### Fermi velocity and density of states near the Fermi level of crystals with the Heusler structure

The table lists Fermi velocity and density of states near the Fermi level for 8 crystals with the Heusler structure, calculated with revPBE in FLEUR MaX-R8.1. Structural relaxation was carried out in advance with PBE, and the values were calculated for those structures. The mean atomic mass is not a result of the calculations, but follows directly from the chemical formula.

```
crystal  mean atomic mass (u)  mean Fermi velocity (×10⁵ m/s)  DOS within 0.2 eV of the Fermi level (states/eV per atom)
MgNi2Sn                    65                            6.33                                                       0.52
ScAlAg2                    72                            5.99                                                       0.41
Mn2FeSn                    71                            4.03                                                       0.52
ScInAg2                    94                            6.07                                                       0.41
MgScAg2                    71                            4.95                                                       0.72
Ga2AgAu                   111                           11.63                                                       0.36
ScCdAg2                    93                            5.00                                                       0.67
Al2CuRh                    55                            8.38                                                       0.36
```

Crystals with a higher density of states near the Fermi level tend to have a lower Fermi velocity, though not in every case. The comparison of MgNi2Sn with ScAlAg2 runs against the tendency: the density of states near the Fermi level of MgNi2Sn is higher (0.52 states/eV per atom against 0.41 states/eV per atom), whereas its Fermi velocity is higher (6.33 ×10⁵ m/s against 5.99 ×10⁵ m/s).